Calculated density of states near the Fermi level, substitution energy and change in volume per atom for scandium-doped crystals

This table collects calculated values for 9 scandium-doped crystals. The properties shown are density of states near the Fermi level, substitution energy and change in volume per atom, and every value comes from HSE06 calculations in the unnamed code.

| crystal | crystal structure | defect | DOS within 0.4 eV of the Fermi level (states/eV per atom) | substitution energy (eV) | change in volume (%) |
|---|---|---|---|---|---|
| Zr6In2Co | P-62m | Sc-doped, cell of 27 atoms | 0.77 | -0.3 | 0.3 |
| ZrHf2C2 | R-3m | Sc-doped, cell of 35 atoms | 0.39 | 0.8 | 0.1 |
| AlNi | CsCl type | Sc-doped, cell of 32 atoms | 0.34 | 2.5 | 4.1 |
| Ti3In3Ir2 | P-62m | Sc-doped, cell of 24 atoms | 0.27 | -0.4 | 1.3 |
| NiSi2 | fluorite | Sc-doped, cell of 24 atoms | 0.24 | 2.6 | 5.6 |
| HfSi2 | Cmcm | Sc-doped, cell of 30 atoms | 0.18 | -0.2 | 0.2 |
| WSi2 | I4/mmm | Sc-doped, cell of 27 atoms | 0.15 | 1.0 | 1.8 |
| CaCuO2 | P4/mmm | Sc-doped, cell of 32 atoms | 0.13 | -1.7 | -1.2 |
| YB4 | P4/mbm | Sc-doped, cell of 40 atoms | 0.10 | 0.7 | -0.9 |

There is a tendency in the table: where the substitution energy is higher, the change in volume per atom is usually larger as well. It is a tendency, not a strict law, so some crystals may not follow it. One exception is given by Sc-doped ZrHf2C2 and Sc-doped Ti3In3Ir2, with values of substitution energy of 0.8 eV and -0.4 eV and values of change in volume per atom of 0.1 % and 1.3 %. Here the crystal with the higher substitution energy, Sc-doped ZrHf2C2, has the smaller change in volume per atom. Let us look at one more case that does not follow the pattern. For Sc-doped YB4 the substitution energy is 0.7 eV and for Sc-doped Zr6In2Co it is -0.3 eV, so Sc-doped YB4 has the higher substitution energy. Even so, its change in volume per atom of -0.9 % is smaller than the value of 0.3 % for Sc-doped Zr6In2Co. All defects in this section are neutral. Their energies refer to atoms being exchanged with the pure elements.